Listed below are 8 films that contain aluminium together with their mean nearest-neighbour distance and minimum direct gap. These values were obtained from r2SCAN calculations in VASP.

| crystal | crystal structure | film | mean nearest-neighbour distance (Å) | minimum direct gap (eV) |
|---|---|---|---|---|
| Al2GaSb3(11-20) | P3m1 | 8.7 Å | 2.6543 | 1.39 |
| AlGaInAs3(010) | Imm2 | 6.2 Å | 2.4901 | 1.05 |
| Al2InSbAs2(100) | Imm2 | 4.2 Å | 2.4617 | 1.83 |
| Al4Sb2AsP(010) | Cm | 8.3 Å | 2.4503 | 1.48 |
| Al2InAs3(11-20) | P3m1 | 4.1 Å | 2.4270 | 2.31 |
| Al3GaIn2As3P3(010) | Cm | 18.2 Å | 2.4058 | 1.72 |
| Al4As3P(010) | Cm | 4.0 Å | 2.3416 | 2.56 |
| ScAlN2(010) | Cm | 15.2 Å | 1.9128 | 2.94 |

The largest minimum direct gap in the table belongs to ScAlN2(010) (2.94 eV). The smallest belongs to AlGaInAs3(010) (1.05 eV). The minimum direct gap tends to decrease as the mean nearest-neighbour distance increases. Crystals whose mean nearest-neighbour distance is larger mostly show a smaller minimum direct gap.

This does not hold for Al2GaSb3(11-20) and AlGaInAs3(010). The mean nearest-neighbour distance is 2.6543 Å for Al2GaSb3(11-20) and 2.4901 Å for AlGaInAs3(010), whereas the minimum direct gap is 1.39 eV for Al2GaSb3(11-20) and 1.05 eV for AlGaInAs3(010), so that the minimum direct gap of Al2GaSb3(11-20) is larger. A mean minimum direct gap of 1.39 eV is obtained for the 3 crystals that contain gallium, against 2.22 eV for all others.